Computed data for crystals with the Heusler structure: lattice parameter a and minimum optical phonon frequency

All values in the table were calculated with PBEsol in Quantum ESPRESSO and give the lattice parameter a and minimum optical phonon frequency of 14 crystals with the Heusler structure.

```
crystal   a (Å)  min. optical phonon at Γ (cm⁻¹)
Cs2HgTe  8.7814                             29.8
MgAlIr2  6.0461                            150.3
HfZnCu2  6.0811                            147.8
ZrInNi2  6.2269                            105.4
MnPt2Sb  6.4111                             63.2
NbRuMo2  6.2546                             80.3
LiAg2Si  6.1728                            105.2
VGaNi2   5.7211                            136.0
HfGaAu2  6.5411                             88.5
TaNbRu2  6.2747                             95.3
LiCu2Si  5.6678                            145.2
Li2LaIn  7.0316                             93.7
TiTaNb2  6.5061                            127.3
MgAlRh2  6.0274                            195.1
```

The minimum optical phonon frequency is highest for MgAlRh2 (195.1 cm⁻¹) and lowest for Cs2HgTe (29.8 cm⁻¹). In general, the lattice parameter a is smaller for crystals whose minimum optical phonon frequency is higher. Compared with MnPt2Sb, Li2LaIn has the higher minimum optical phonon frequency (93.7 cm⁻¹ against 63.2 cm⁻¹), yet its lattice parameter a is larger, at 7.0316 Å against 6.4111 Å.